Computed values of Poisson's ratio, bulk modulus and transverse speed of sound for crystals that contain silicon

Listed below are the Poisson's ratio, bulk modulus and transverse speed of sound of 15 crystals that contain silicon. None of the values is taken from experiment: each was calculated with SevenNet-0, with SevenNet used for the runs.

| crystal | structure | Poisson's ratio | bulk modulus (GPa) | transverse speed of sound (km/s) |
|---|---|---|---|---|
| LaNi2SiGe | I4mm | 0.356 | 112.82 | 2.26 |
| Cd4SiSnO8 | C2/m | 0.364 | 129.40 | 2.46 |
| CoSiGe | P4/nmm | 0.425 | 132.50 | 1.82 |
| Mg4SiSnO8 | C2/m | 0.291 | 142.56 | 4.14 |
| ZrHfSi4 | C2/m | 0.319 | 146.39 | 3.08 |
| ZrTiNb2Si4 | Pm | 0.328 | 146.84 | 3.17 |
| Cd2SiGeO6 | R3 | 0.360 | 151.81 | 2.75 |
| YTaSiGeO8 | I-4 | 0.357 | 182.47 | 2.98 |
| Zr2SiGeO8 | I-4m2 | 0.315 | 192.81 | 4.10 |
| Ta2WSi6 | C222 | 0.350 | 194.44 | 2.65 |
| HfTiW2Si4 | Pmm2 | 0.388 | 195.64 | 2.25 |
| TiWSi2 | Pmc2_1 | 0.379 | 197.31 | 2.51 |
| Hf6SiSnO16 | C2/m | 0.303 | 205.02 | 3.32 |
| LiIr2Si | Heusler | 0.369 | 226.99 | 2.15 |
| Ti2SiGeO8 | I-4m2 | 0.369 | 227.52 | 3.89 |

At one end of the range lies CoSiGe, whose Poisson's ratio of 0.425 is the highest in the table. At the other end lies Mg4SiSnO8, with 0.291. Crystals with a higher Poisson's ratio are generally found to have a lower transverse speed of sound, although the trend is not followed in every case. Exceptions do occur. For Ti2SiGeO8, a Poisson's ratio of 0.369 is found together with a transverse speed of sound of 3.89 km/s, and for Ta2WSi6, a Poisson's ratio of 0.350 together with a transverse speed of sound of 2.65 km/s. Thus Ti2SiGeO8 has the higher Poisson's ratio, but its transverse speed of sound is higher. If Cd4SiSnO8 is compared with Ti2SiGeO8, the values of Poisson's ratio, 0.364 and 0.369, are seen to be close, while those of transverse speed of sound, 2.46 km/s and 3.89 km/s, are not. Averaged over the 3 crystals that contain tin, the Poisson's ratio comes to 0.319, against 0.360 for the crystals that do not.